The table below gives the net spin moments per atom of 15 crystals of three elements, calculated with LDA in SIESTA. All crystal structures were relaxed beforehand with PBEsol. The mean atomic mass is not a calculated result but follows from the formula.

```
crystal	mean atomic mass (u)	net moment per atom (μB)
TaAl2Co (Fmmm)	73.46	0.000
MnCdO2 (P3m1)	49.84	1.226
TaVO4 (I4_1md)	49.31	0.333
Zr4MnAl7 (Amm2)	50.73	0.174
MnZnO3 (R32)	33.66	0.000
Ti3VO8 (P6_3mc)	26.88	0.083
HfVO4 (Pc)	48.90	0.167
Mn2Fe3Co3 (Pmmm)	56.78	1.910
CrCuS2 (R3m)	44.92	0.749
MnBO3 (R-3)	22.75	0.199
Mn2SeS (C2/m)	55.23	0.000
TaVSe5 (Pmc2_1)	89.54	0.114
Fe3Co2Ni7 (Amm2)	58.02	1.278
CdCuO2 (P3m1)	51.99	0.000
RbFeCl4 (P4/mmm)	47.19	0.000
```

Of the crystals listed, 3 contain iron. Their mean net spin moment per atom is 1.063 μB, compared with 0.254 μB for the others. No clear pattern links the net spin moment per atom to the mean atomic mass in these data.